This exercise uses calculated data for 10 single layers. The table gives ionisation energy, electron affinity and mean nearest-neighbour distance, obtained with PBEsol in GPAW 26.7.0.

```
crystal	ionisation energy (eV)	electron affinity (eV)	mean nearest-neighbour distance (Å)
SbAsTe2S	4.792	4.341	2.7829
Ga2InSe3	5.611	3.841	2.4874
HfSn3Se4S4	6.186	5.840	2.6092
Ge3Sn3Se8S4	5.828	5.511	2.5116
PtSnTe4	4.907	4.855	2.7186
BiAsTeSe2	5.521	4.881	2.7842
SrBi2Se4	6.137	5.010	2.9379
Ge5SnSe8S4	5.748	5.626	2.4814
BAs	4.969	4.221	1.9458
ZrIN	5.075	4.420	2.4404
```

Next we compare the electron affinity with the ionisation energy. Crystals with a larger electron affinity mostly have a higher ionisation energy as well. PtSnTe4 and Ga2InSe3 run against this tendency. Although PtSnTe4 has the larger electron affinity (4.855 eV, compared with 3.841 eV for Ga2InSe3), its ionisation energy of 4.907 eV is lower than the 5.611 eV of Ga2InSe3. Likewise, Ge5SnSe8S4 does not follow the tendency when set beside SrBi2Se4. Its electron affinity of 5.626 eV is larger than the 5.010 eV of SrBi2Se4. Its ionisation energy of 5.748 eV is nevertheless lower than the 6.137 eV of SrBi2Se4. Some crystals here contain tin, namely 4 of them. Their electron affinity averages 5.458 eV. The rest average 4.452 eV. Of all the crystals, HfSn3Se4S4 has the largest electron affinity, with 5.840 eV. At the other end stands Ga2InSe3, with 3.841 eV.